This table covers 11 crystals that contain platinum. It gives their mean nearest-neighbour distance and density, calculated with r2SCAN. The program was VASP 6.6.1. The mean atomic mass is taken directly from the formula.

```
crystal	structure	mean nearest-neighbour distance (Å)	density (g/cm³)	mean atomic mass (u)
ZnCdPt2	P4/mmm	2.701	15.1	141.99
Nb3AlPtW3	R3	2.597	13.3	131.54
LiPt2Sn	P6_3/mmc	2.685	12.1	128.95
PtO2	Pnnm	2.010	11.6	75.69
CoNiPt2Ge4	Pm	2.383	11.3	99.79
NiPt3Si4	Pm	2.371	11.0	94.53
Ti4NiPt3Ge4	R3m	2.512	9.2	93.83
Co3PtSi2Sn2	Pm	2.333	9.2	83.18
PtGe4	Ccce	2.574	9.1	97.12
HfPtTe2Se2	P2/m	2.642	8.1	131.12
HfPtP2Cl2	P2/m	2.374	6.8	84.40
```

The largest mean nearest-neighbour distance belongs to ZnCdPt2, at 2.701 Å. The smallest mean nearest-neighbour distance belongs to PtO2, at 2.010 Å. In most cases a higher mean atomic mass goes with a larger mean nearest-neighbour distance. This is a tendency, not a law. Not every pair fits. For Nb3AlPtW3 the mean atomic mass is 131.54 u and the mean nearest-neighbour distance is 2.597 Å. For LiPt2Sn they are 128.95 u and 2.685 Å. The mean nearest-neighbour distance of Nb3AlPtW3 is smaller, although its mean atomic mass is higher.